Listed here are 6 crystals of space group I4mm that contain platinum together with their basal-plane product of resistivity and mean free path, density of states near the Fermi level and lattice parameter c, each obtained from a PBEsol calculation in VASP.

```
crystal  basal-plane product of resistivity and mean free path (×10⁻¹⁶ Ω m²)  DOS within 0.2 eV of the Fermi level (states/eV per atom)  c (Å)
MgGa3Pt                                                                9.594                                                       0.33  12.07
SrGa3Pt                                                               10.744                                                       0.41  10.58
AlNiPt                                                                 9.687                                                       0.44   9.34
LaGa3Pt                                                               13.746                                                       0.45  10.46
BaGa3Pt                                                               10.773                                                       0.49  10.60
FeCoPt                                                                 5.873                                                       1.14  10.38
```

At 13.746 ×10⁻¹⁶ Ω m², the basal-plane product of resistivity and mean free path of LaGa3Pt is the largest listed here. The smallest value, 5.873 ×10⁻¹⁶ Ω m², is that of FeCoPt. In this table, the lattice parameter c and the basal-plane product of resistivity and mean free path show no clear relation to each other. A similar lattice parameter c does not mean a similar basal-plane product of resistivity and mean free path here: LaGa3Pt and FeCoPt have lattice parameters c of 10.46 Å and 10.38 Å, but basal-plane products of resistivity and mean free path of 13.746 ×10⁻¹⁶ Ω m² and 5.873 ×10⁻¹⁶ Ω m².